# Table of band gap and mean nearest-neighbour distance for crystals of two elements

Below are band gap and mean nearest-neighbour distance of 9 crystals of two elements. All values were calculated in VASP with PBE+D3(BJ).

| crystal | structure | band gap (eV) | mean nearest-neighbour distance (Å) |
|---|---|---|---|
| MnO2 | rutile | 0.00 | 1.886 |
| MoCl | R-3m | 0.00 | 2.459 |
| NiTe2 | Pa-3 | 0.00 | 2.605 |
| VSe2 | R-3m | 0.00 | 2.470 |
| Cu2O | Pn-3m | 0.54 | 1.845 |
| ZrS2 | P4_2/nmc | 0.79 | 2.540 |
| V2O5 | C2/m | 1.36 | 1.809 |
| Ge3N4 | Fd-3m | 1.94 | 1.943 |
| MgI2 | R-3m | 3.24 | 2.911 |

Across the table, band gap and mean nearest-neighbour distance vary without a clear relation.